Crystals of space group P4/mmm: elastic constant C11, elastic constant C33 and volume per atom from calculation

Listed here are 14 crystals of space group P4/mmm together with their elastic constant C11, elastic constant C33 and volume per atom, which were obtained from r2SCAN calculations in the unnamed code.

| crystal | C11 (GPa) | C33 (GPa) | volume per atom (Å³) |
|---|---|---|---|
| BaHfZn2 | 76.54 | 100.8 | 23.49 |
| Mg6Zn2BN | 131.20 | 129.9 | 17.00 |
| In4CuPd | 121.93 | 132.9 | 21.31 |
| TiAlAg2 | 166.89 | 134.1 | 16.62 |
| In4CoPd | 137.72 | 137.7 | 20.54 |
| VAg3 | 127.79 | 146.6 | 16.77 |
| SrCaF4 | 129.81 | 150.8 | 14.78 |
| Ge2SeS | 129.51 | 178.9 | 20.98 |
| Ca2Ti2O5 | 335.07 | 196.1 | 12.09 |
| Sr2GaSbO6 | 331.13 | 251.1 | 12.37 |
| ZrTaGe2 | 220.93 | 334.7 | 19.01 |
| FeSi2 | 376.26 | 499.7 | 12.22 |
| ZrHfCO | 386.15 | 559.7 | 12.28 |
| TiWC2 | 634.35 | 783.9 | 10.16 |

Moving to entries with a higher elastic constant C11, one usually finds that the volume per atom is smaller. An exception is ZrTaGe2: its elastic constant C11 (220.93 GPa) is higher than that of SrCaF4 (129.81 GPa), yet its volume per atom, 19.01 Å³, is larger than that of SrCaF4 (14.78 Å³).

At the upper end of the range of elastic constant C11 lies TiWC2 with 634.35 GPa, and at the lower end BaHfZn2 with 76.54 GPa. The crystals SrCaF4 and Ge2SeS have almost the same elastic constant C11, 129.81 GPa and 129.51 GPa, but clearly different values of volume per atom, 14.78 Å³ and 20.98 Å³. Averaged over the 3 entries that contain titanium, the elastic constant C11 is 378.77 GPa, whereas the remaining crystals average 197.18 GPa.

Calculations of this kind do not show whether all of these crystals can be made, and some of them exist only on paper.